### Calculated minimum optical phonon frequency and mean nearest-neighbour distance across crystals of four elements

This table covers 8 crystals of four elements. Its columns show the minimum optical phonon frequency and mean nearest-neighbour distance. Each value is the result of a calculation with PBEsol, done in VASP.

| crystal | structure | min. optical phonon at Γ (cm⁻¹) | mean nearest-neighbour distance (Å) |
|---|---|---|---|
| LuAl2BiO6 | Fm-3m | -295 | 2.0029 |
| ZrHfTi2S8 | C222 | -113 | 2.4234 |
| YSc2GaN4 | C2/m | -88 | 2.2140 |
| MgCdHgTe3 | P3m1 | 21 | 2.8014 |
| Al4GaSb2P3 | R3m | 37 | 2.4382 |
| ScInCu2O4 | C2/m | 60 | 1.9014 |
| GaInAsN | Pmc2_1 | 63 | 2.1752 |
| GaCuSeS | Cc | 72 | 2.3026 |

There is no obvious pattern between the mean nearest-neighbour distance and the minimum optical phonon frequency in these data. ZrHfTi2S8 and Al4GaSb2P3 have nearly the same mean nearest-neighbour distance, 2.4234 Å and 2.4382 Å. Their minimum optical phonon frequency differs clearly, though: -113 cm⁻¹ against 37 cm⁻¹. The table lists phonon frequencies. Negative values are a common way to write imaginary frequencies. Where they appear, the structure is unstable in this form.